Calculated Poisson's ratio and elastic constant C33 for crystals of space group R3m

The table below lists 20 crystals of space group R3m with their Poisson's ratio and elastic constant C33. All values were calculated with MACE-MPA-0 in MACE.

| crystal | Poisson's ratio | C33 (GPa) |
|---|---|---|
| YSc2Al2P5 | 0.28 | 167.94 |
| Zn6CdTe5Se2 | 0.31 | 84.42 |
| Al2In5As5P2 | 0.32 | 111.88 |
| ScAlIn2N4 | 0.27 | 374.24 |
| Al5P4N | 0.33 | 200.07 |
| MgRh4O8 | 0.38 | 135.11 |
| Ca2Zn3O5 | 0.40 | 160.76 |
| AlGaSbAs | 0.29 | 107.29 |
| MgZnS2 | 0.33 | 112.15 |
| Zn3CdSiSnO8 | 0.42 | 204.31 |
| ZrGe5Sn4 | 0.42 | 85.86 |
| Ti3Nb2C2N3 | 0.27 | 430.10 |
| MgScGaO4 | 0.32 | 229.85 |
| ZnAlAsSe | 0.30 | 136.59 |
| CdSnN2 | 0.36 | 211.22 |
| GeSnTeSe | 0.29 | 26.05 |
| GaIn4As2P3 | 0.31 | 111.97 |
| Zr2Hf2N3 | 0.32 | 347.87 |
| YVNi2Sn2 | 0.33 | 141.89 |
| Li4ZnRh2Pb | 0.34 | 131.28 |

The elastic constant C33 is almost equal for Zn6CdTe5Se2 (84.42 GPa) and ZrGe5Sn4 (85.86 GPa). Their Poisson's ratio differs clearly, with 0.31 against 0.42. Knowing the elastic constant C33 of a crystal here does not tell you much about its Poisson's ratio. The 4 crystals that contain oxygen have a mean Poisson's ratio of 0.38, while the others average 0.32. A calculation of this kind doesn't tell us whether a crystal can be made. Some of the crystals listed here exist only on paper.